Calculated minimum direct gaps of crystals that contain boron

G0W0@PBE calculations in ABINIT give the minimum direct gaps of the 13 crystals that contain boron listed here. The structures were relaxed beforehand with PBEsol. The mean atomic mass needs no calculation beyond the formula.

| crystal | structure | mean atomic mass (u) | minimum direct gap (eV) |
|---|---|---|---|
| BN | zinc blende | 12.4 | 11.027 |
| GaBPN | P3m1 | 31.4 | 1.455 |
| Al2BN3 | P3m1 | 17.8 | 5.491 |
| ScBN2 | P3m1 | 20.9 | 2.978 |
| AlBN2 | P3m1 | 16.5 | 6.468 |
| BAs | wurtzite | 42.9 | 2.760 |
| BP | wurtzite | 20.9 | 3.584 |
| BSbO4 | I-4 | 32.8 | 5.170 |
| B3Sb2P | P3m1 | 51.2 | 1.450 |
| B2PN | P3m1 | 16.7 | 1.833 |
| AlBN2 | P-4m2 | 16.5 | 4.524 |
| AlBAs2 | P-4m2 | 46.9 | 1.379 |
| GaBP2 | P3m1 | 35.6 | 1.782 |

Crystals with a larger minimum direct gap mostly have a lower mean atomic mass. One exception is BSbO4. Its minimum direct gap is larger than that of B2PN, 5.170 eV against 1.833 eV, but its mean atomic mass is higher, 32.8 u against 16.7 u. GaBPN and B3Sb2P have nearly the same minimum direct gap, 1.455 eV and 1.450 eV, but clearly different mean atomic masses, 31.4 u and 51.2 u. BN has the largest minimum direct gap, 11.027 eV, and AlBAs2 the smallest, 1.379 eV. The 5 crystals that contain phosphorus have a mean minimum direct gap of 2.021 eV, the others one of 4.975 eV.